### Crystals of three elements: computed minimum direct gaps

For 10 crystals of three elements, the minimum direct gaps were calculated with HSEsol using VASP 6.6.1, and the results are collected in the following table. All calculations start from structures relaxed earlier with rev-vdW-DF2. As for the mean atomic mass, it follows from the formula rather than from the calculations.

```json
[
  {"crystal": "AlB2N3", "structure": "R-3c", "mean atomic mass (u)": 15.10, "minimum direct gap (eV)": 4.05},
  {"crystal": "AlB5P6", "structure": "Pm", "mean atomic mass (u)": 22.24, "minimum direct gap (eV)": 1.22},
  {"crystal": "GeSnS4", "structure": "P-3m1", "mean atomic mass (u)": 53.26, "minimum direct gap (eV)": 1.80},
  {"crystal": "MgSn3O4", "structure": "I4mm", "mean atomic mass (u)": 55.55, "minimum direct gap (eV)": 2.30},
  {"crystal": "Ge2PBr", "structure": "Pmn2_1", "mean atomic mass (u)": 64.03, "minimum direct gap (eV)": 1.70},
  {"crystal": "Sn2SeS", "structure": "Pmn2_1", "mean atomic mass (u)": 87.11, "minimum direct gap (eV)": 1.22},
  {"crystal": "MgPb3O4", "structure": "I4mm", "mean atomic mass (u)": 88.74, "minimum direct gap (eV)": 3.15},
  {"crystal": "Sc4GeTe7", "structure": "P-3m1", "mean atomic mass (u)": 95.47, "minimum direct gap (eV)": 1.77},
  {"crystal": "Sc2SnTe4", "structure": "I-4m2", "mean atomic mass (u)": 102.72, "minimum direct gap (eV)": 0.99},
  {"crystal": "BiIO", "structure": "P4/nmm", "mean atomic mass (u)": 117.29, "minimum direct gap (eV)": 2.50}
]
```

At one end of the range lies AlB2N3, with a minimum direct gap of 4.05 eV. At the other lies Sc2SnTe4, with 0.99 eV. No clear relation between minimum direct gap and mean atomic mass appears in this table. A mean minimum direct gap of 2.65 eV is found for the 3 crystals that contain oxygen, compared with 1.82 eV for the others.